**Shear modulus and elastic constant C44 of crystals of space group P4/mmm**

The following table contains calculated values of the shear modulus and elastic constant C44 for 16 crystals of space group P4/mmm. The calculations were carried out in UPET 0.3.1 with PET-OMat-S.

```
crystal	shear modulus (GPa)	C44 (GPa)
LaGa5Fe	49.86	53.76
Al4CoNi2Ag	51.91	96.76
HgRu2Si	67.06	65.01
LaGa5Pt	44.92	47.26
Ti3NbCu2	22.91	48.41
Al3NiCu2	41.37	87.26
La2CuPd	12.20	9.89
La2AlBO6	124.76	158.64
Ti2PN	92.51	64.45
PbSnS2	26.23	15.04
Al5Ni3Cu2	60.00	104.14
MnCr2Fe	75.66	97.71
Fe5Ni3Pt2	97.60	124.13
TiVC2	193.99	177.62
WTeO2	55.66	24.15
MnFe3Co2	86.02	120.13
```

In this set, the elastic constant C44 is highest for TiVC2 and lowest for La2CuPd, with values of 177.62 GPa and 9.89 GPa. As a rule, the crystals with the higher shear modulus are also those with the higher elastic constant C44.

This does not hold for Ti2PN and Al5Ni3Cu2. The shear modulus of Ti2PN is higher (92.51 GPa against 60.00 GPa), but its elastic constant C44 is lower (64.45 GPa against 104.14 GPa). Similarly, the tendency is not reproduced in the comparison of WTeO2 with Al3NiCu2. Of the two, WTeO2 has the higher shear modulus (55.66 GPa, compared with 41.37 GPa for Al3NiCu2), while its elastic constant C44 (24.15 GPa) is lower than that of Al3NiCu2 (87.26 GPa).